**Calculated effective hole mass, volume per atom and elastic constant C11 of crystals of two elements**

The table lists the effective hole mass, volume per atom and elastic constant C11 of 8 crystals of two elements. All values were calculated with AM05 in SIESTA 5.4.2.

```
crystal          hole mass (mₑ)  volume per atom (Å³)  C11 (GPa)
Ag2Se (Pn-3m)               0.9                 30.93      36.63
Au2Se (Pn-3m)               0.7                 29.32      53.01
AlSb (wurtzite)             0.2                 29.68      96.28
PbS (rock salt)             0.1                 26.40     137.89
SrO (rock salt)             0.8                 17.07     182.87
CaO (rock salt)             0.8                 13.74     222.03
HfO2 (rutile)               1.9                 12.40     283.78
AlN (wurtzite)              0.6                 10.50     376.23
```

The elastic constant C11 largely runs against the volume per atom. Crystals with a larger volume per atom mostly show a lower elastic constant C11. AlSb and Au2Se go against this trend. The volume per atom of AlSb is larger (29.68 Å³ against 29.32 Å³). Yet its elastic constant C11 is higher: 96.28 GPa against 53.01 GPa. For elastic constant C11, AlN stands at the top with 376.23 GPa. Ag2Se stands at the bottom with 36.63 GPa.